This table covers 12 crystals that contain antimony. For each crystal it gives the formation energy and minimum direct gap. The values come from calculations with PBE+D3(BJ) in VASP 6.6.1.

```
crystal             formation energy (eV/atom)  minimum direct gap (eV)
InSbI3Cl3 (P3)                          -0.894                    2.031
Sb2IBrO2 (P4mm)                         -1.126                    1.637
Ca6Sb3Br2Cl (P31m)                      -1.464                    1.510
PbSb2O6 (R3)                            -1.241                    1.439
ScBi2SbS6 (R3m)                         -0.799                    0.761
ScBi2SbTe6 (Cm)                         -0.438                    0.715
CdSbSe3 (C2/m)                          -0.176                    0.635
CuSbTe2 (Pnma)                          -0.016                    0.613
Bi2Sb2Te3S3 (Cm)                        -0.254                    0.478
ScBi2SbSe6 (R3m)                        -0.672                    0.429
ScSb3Te6 (R3m)                          -0.386                    0.351
Sb2Se3 (Pnnm)                           -0.228                    0.289
```

InSbI3Cl3 has the largest minimum direct gap, with 2.031 eV. Sb2Se3 has the smallest, with 0.289 eV. As a rule, a higher formation energy goes with a smaller minimum direct gap in this table. Not every pair follows the trend. For CdSbSe3, the formation energy is -0.176 eV/atom and the minimum direct gap is 0.635 eV. For ScBi2SbSe6, they are -0.672 eV/atom and 0.429 eV. So CdSbSe3 has the higher formation energy but the larger minimum direct gap. Averaged over the 3 crystals that contain selenium, the minimum direct gap is 0.451 eV. Averaged over the others, it is 1.059 eV.

Not every crystal here has been made. These calculations cannot tell which ones can be. Some are known only from calculations.